The mean nearest-neighbour distance, transverse speed of sound and maximum zone-centre phonon frequency without LO shift of 16 crystals of four elements, calculated at the PBEsol level with the unnamed code, are listed in the table. Mean atomic masses were obtained from the formulae rather than from the calculations.

| crystal | structure | mean nearest-neighbour distance (Å) | transverse speed of sound (km/s) | mean atomic mass (u) | max. phonon at Γ, no LO shift (cm⁻¹) |
|---|---|---|---|---|---|
| Mg2Cd2HgTe5 | R3m | 2.7983 | 1.54 | 111 | 268.63 |
| TiTaNbRu3 | P4mm | 2.6549 | 2.84 | 104 | 289.32 |
| Mg3Zn2CdTe6 | P31m | 2.6946 | 1.74 | 90 | 256.87 |
| RbCeSeO | Pmm2 | 2.5448 | 1.56 | 80 | 328.07 |
| Ga4SbAs2P | P3m1 | 2.4435 | 2.72 | 73 | 351.86 |
| TaVMoC2 | R3m | 2.0989 | 3.75 | 70 | 675.84 |
| NbVRuC | P-6m2 | 2.2168 | 3.02 | 64 | 674.27 |
| HfTiSi3Ge | C2 | 2.5989 | 3.85 | 64 | 388.98 |
| Zn3CdSeS3 | R3m | 2.3697 | 2.41 | 60 | 306.86 |
| Al3CuAs2Se2 | P-4m2 | 2.4216 | 2.80 | 57 | 393.63 |
| HfNbV2N4 | P4/mmm | 2.1124 | 4.21 | 54 | 654.71 |
| Zr3Mo3C2N4 | P-3m1 | 2.2278 | 3.58 | 53 | 612.45 |
| HfGeSn2O8 | Pm | 1.9835 | 2.60 | 51 | 779.86 |
| LuTaSi2O8 | I-4m2 | 1.7146 | 3.87 | 45 | 1048.00 |
| LuSc2AlO6 | P-6m2 | 2.0038 | 3.49 | 39 | 790.52 |
| ZrSiN2O | Cc | 1.7299 | 3.67 | 33 | 1003.28 |

Among the crystals listed, HfNbV2N4 exhibits the highest transverse speed of sound, at 4.21 km/s, while Mg2Cd2HgTe5 exhibits the lowest, at 1.54 km/s. In most cases, the maximum zone-centre phonon frequency without LO shift is higher where the transverse speed of sound is higher. One counterexample is found in HfTiSi3Ge, whose transverse speed of sound is higher than that of HfGeSn2O8 (3.85 km/s against 2.60 km/s) while its maximum zone-centre phonon frequency without LO shift is lower (388.98 cm⁻¹ against 779.86 cm⁻¹). The trend is also broken by HfNbV2N4 and LuSc2AlO6, since the transverse speed of sound of HfNbV2N4 (4.21 km/s) is higher than that of LuSc2AlO6 (3.49 km/s), while the maximum zone-centre phonon frequency without LO shift of HfNbV2N4 (654.71 cm⁻¹) is lower than that of LuSc2AlO6 (790.52 cm⁻¹).